### Results for the Young's modulus, formation energy and bulk modulus of crystals of four elements

Using MACE 0.3.16 and MACE-MPA-0, we determined the Young's modulus, formation energy and bulk modulus of 10 crystals of four elements. The table summarizes these results.

| crystal | structure | Young's modulus (GPa) | formation energy (eV/atom) | bulk modulus (GPa) |
|---|---|---|---|---|
| TiCdCo6C2 | P4/mmm | 230 | -0.078 | 206 |
| AlGa4BAs6 | Cm | 86 | -0.216 | 69 |
| Al2In4PN5 | P3m1 | 123 | -0.286 | 113 |
| HfCoSiGe | Pm | 120 | -0.381 | 102 |
| NbCrMo2N4 | P2/m | 407 | -0.508 | 340 |
| HfTaWC3 | Imm2 | 502 | -0.556 | 352 |
| Ti4FeCoIr2 | R-3m | 160 | -0.660 | 182 |
| LaCo2SiGe | I4mm | 167 | -0.672 | 110 |
| La2AlPtSi2 | Imm2 | 113 | -0.939 | 81 |
| Li3AlGa2O6 | P-31m | 146 | -2.273 | 125 |

The highest formation energy in the table was found for TiCdCo6C2, at -0.078 eV/atom, and the lowest for Li3AlGa2O6, at -2.273 eV/atom. Within this set of crystals, the Young's modulus showed no clear dependence on the formation energy.